This table covers 8 films that contain carbon. Its columns show the density of states near the Fermi level, work function and surface energy. Each value is the result of a calculation with LDA, done in Quantum ESPRESSO 7.5.

```
crystal,crystal structure,film,DOS within 0.2 eV of the Fermi level (states/eV per atom),work function (eV),surface energy (J/m²)
ZrHf2C3(001),Immm,19.5 Å,0.290,3.9,4.1
Ta2NbC3(10-10),P-3m1,5.4 Å,0.365,4.5,3.9
Ta2NbCN2(010),Amm2,9.1 Å,0.524,4.7,3.8
TaNbC2(11-20),R-3m,6.3 Å,0.413,4.4,3.7
HfTi2CN2(10-10),P-3m1,10.6 Å,0.370,4.2,3.5
ZrMoCN(11-20),P3m1,4.5 Å,0.880,4.0,3.0
V2CO(11-20),R-3m,7.3 Å,0.839,4.3,2.9
Ge3C(11-20),R3m,5.4 Å,0.439,4.9,0.9
```

In most cases, the crystal with the higher density of states near the Fermi level has the lower surface energy. The tendency does not hold for Ta2NbCN2(010) and HfTi2CN2(10-10). With 0.524 states/eV per atom against 0.370 states/eV per atom, Ta2NbCN2(010) has the higher density of states near the Fermi level, but with 3.8 J/m² against 3.5 J/m², its surface energy is higher. The density of states near the Fermi level ranges from 0.290 states/eV per atom for ZrHf2C3(001) up to 0.880 states/eV per atom for ZrMoCN(11-20).